Refractive index and Young's modulus of crystals of space group Pm

The table lists the refractive index and Young's modulus of 13 crystals of space group Pm, all calculated with PBEsol in the unnamed plane-wave code.

```
crystal,long-wavelength refractive index,Young's modulus (GPa)
Al5B3N8,2.2,337
Ba4Cl3F5,1.7,23
CsKAg4IBrCl4,1.9,9
AlGaInB5N8,2.4,292
La2BrCl5,2.0,47
MgZnCd2S4,2.4,54
LaBr2Cl,2.1,44
Si7SnC8,2.8,389
LaScBr4Cl2,2.1,21
Cs3RbPb4Br12,2.0,19
Cs2Ag4IBrCl4,1.9,11
Li2YSbTe3Se,3.5,50
Ga7BN8,2.4,301
```

- Sort by refractive index and the Young's modulus mostly climbs along, though a few crystals step out of line.
- The trend fails for Li2YSbTe3Se and Al5B3N8. Li2YSbTe3Se leads in refractive index, 3.5 to 2.2, and yet its Young's modulus of 50 GPa is lower than the 337 GPa of Al5B3N8.
- LaScBr4Cl2 and La2BrCl5 break the trend too: LaScBr4Cl2 has the higher refractive index, 2.1 against 2.0, yet its Young's modulus is lower, 21 GPa against 47 GPa.
- Averaged over the 3 crystals that contain boron, the Young's modulus is 310 GPa, against 67 GPa for the rest.